For 15 crystals that contain calcium, the minimum direct gaps were computed with HSE06@PBE using GPAW 26.7.0, and the results are collected in the following table. The crystal structures used here had previously been relaxed with PBEsol. The mean atomic mass in the table is not a calculated result but follows from the chemical formula.

| crystal | minimum direct gap (eV) | mean atomic mass (u) |
|---|---|---|
| Ca4PdSe6 (R-3c) | 0.6 | 67.32 |
| CaBe2Sb2 (P-3m1) | 1.8 | 60.32 |
| CaIn2Se4 (Aem2) | 2.3 | 83.66 |
| SrCaNF (R3m) | 3.0 | 40.18 |
| Sr3CaSe4 (Pm-3m) | 3.1 | 77.35 |
| BaCaSn2O6 (P4/mmm) | 3.8 | 51.08 |
| CaC2 (P-1) | 3.8 | 21.37 |
| SrCaSn2O6 (Amm2) | 4.0 | 46.11 |
| CaSe (rock salt) | 4.1 | 59.52 |
| Ca2ZrPbO6 (Fm-3m) | 4.6 | 47.46 |
| CaHfMoO6 (P312) | 4.7 | 45.61 |
| CaMgC2N4 (C2/m) | 5.6 | 18.05 |
| Ba2CaB2O6 (C2/m) | 6.0 | 39.30 |
| CaCdC2O6 (R-3) | 6.4 | 27.25 |
| K2CaC2O6 (R-3m) | 6.5 | 21.66 |

The minimum direct gaps range from 0.6 eV for Ca4PdSe6 to 6.5 eV for K2CaC2O6. When the crystals are compared in pairs, the one with the higher mean atomic mass usually has the smaller minimum direct gap.

Compare CaSe and SrCaNF: the mean atomic mass is higher for CaSe (59.52 u against 40.18 u), whereas the minimum direct gap of CaSe is larger (4.1 eV against 3.0 eV). This does not follow the tendency. Separating the 4 crystals that contain carbon from the others gives mean minimum direct gaps of 5.6 eV and 3.5 eV, respectively. The mean atomic mass hardly distinguishes CaC2 from K2CaC2O6, at 21.37 u and 21.66 u, whereas their minimum direct gaps differ markedly, 3.8 eV against 6.5 eV. Some of these crystals exist only on paper, and calculations of this kind do not indicate whether the others can be made.